## Calculated Young's modulus and refractive index of crystals of three elements

For this numerical experiment the Young's modulus and refractive index of 14 crystals of three elements were calculated with LDA, using Quantum ESPRESSO 7.5, and the results are collected in the following table.

| crystal | structure | Young's modulus (GPa) | long-wavelength refractive index |
|---|---|---|---|
| Ag3AuS2 | R32 | 20 | 3.20 |
| SiSn3C4 | P-43m | 263 | 2.99 |
| Ba3PbSe4 | Pm-3m | 61 | 2.84 |
| Be2TeSe | I-42d | 121 | 2.64 |
| LiBS2 | P3m1 | 62 | 2.53 |
| SrTiO3 | cubic perovskite | 315 | 2.51 |
| BaTiO3 | R3m | 187 | 2.49 |
| KTaO3 | cubic perovskite | 341 | 2.34 |
| Sr4TeS3 | Pm-3m | 80 | 2.33 |
| BaZrO3 | cubic perovskite | 260 | 2.22 |
| Li4H3I | Pm-3m | 50 | 2.08 |
| BaHF | half-Heusler | 64 | 1.74 |
| BaCd3F8 | Pm-3m | 72 | 1.69 |
| Ba3CdF8 | Pm-3m | 72 | 1.61 |

Within the table, Ag3AuS2 has the highest refractive index, at 3.20, while Ba3CdF8 has the lowest, at 1.61. In the present set, the refractive index varies without any clear dependence on the Young's modulus.

SiSn3C4 and BaZrO3 have nearly the same Young's modulus, 263 GPa and 260 GPa, but clearly different values of refractive index, namely 2.99 and 2.22. If only the 3 crystals that contain fluorine are considered, the average refractive index is 1.68, whereas the other crystals give an average of 2.56.